Exercise: mean nearest-neighbour distance, work function and density of states near the Fermi level across films that contain indium

Using GPAW with PBEsol, mean nearest-neighbour distance, work function and density of states near the Fermi level were computed for 7 films that contain indium, and these values make up the table below.

```
crystal,crystal structure,film,mean nearest-neighbour distance (Å),work function (eV),DOS within 0.2 eV of the Fermi level (states/eV per atom)
Ca2In(010),Pnma,8.0 Å,3.19,3.3,1.0
Y2In(11-20),P6_3/mmc,10.6 Å,3.17,3.5,1.2
Ga4In(100),P4/nbm,11.4 Å,2.68,4.0,0.4
Al6In(100),C2/m,9.4 Å,2.81,4.1,0.5
AlInCu3(001),–,"8 Å, In at the surface",2.45,4.3,0.4
InTe(001),rock salt,12.3 Å,3.01,4.4,0.4
InCu2Au2Sn(001),–,"13 Å, In at the surface",2.69,4.4,0.4
```

As a rule, though not without exceptions, a higher density of states near the Fermi level goes with a smaller work function in this table. Compare Y2In(11-20) with Ca2In(010). With 1.2 states/eV per atom against 1.0 states/eV per atom, Y2In(11-20) has the higher density of states near the Fermi level, and still its work function is larger: 3.5 eV against 3.3 eV.